The table holds calculated density and formation energy of 8 crystals of space group R3m that contain nitrogen. Method: r2SCAN. Program: VASP.

| crystal | density (g/cm³) | formation energy (eV/atom) |
|---|---|---|
| HfNbCN | 10.76 | -1.3236 |
| HfTiN2 | 7.94 | -1.6749 |
| Zr2Ti2CN3 | 6.25 | -1.7217 |
| YSc2Ga2N5 | 5.72 | -1.2882 |
| ZnSiN2 | 4.81 | -0.6692 |
| AlSbPN | 4.37 | -0.0775 |
| B4As2PN | 4.36 | -0.0517 |
| Sc5B2N7 | 3.34 | -1.1715 |

The formation energy is highest for B4As2PN (-0.0517 eV/atom) and lowest for Zr2Ti2CN3 (-1.7217 eV/atom). Sorted by density, the crystals show a mostly falling formation energy. A crystal with a higher density usually has a lower formation energy. HfNbCN and Zr2Ti2CN3 break the trend. The density is higher for HfNbCN (10.76 g/cm³) than for Zr2Ti2CN3 (6.25 g/cm³). The formation energy is higher for HfNbCN (-1.3236 eV/atom) than for Zr2Ti2CN3 (-1.7217 eV/atom).

These calculations do not show whether all of these crystals can be made. Some exist only on paper.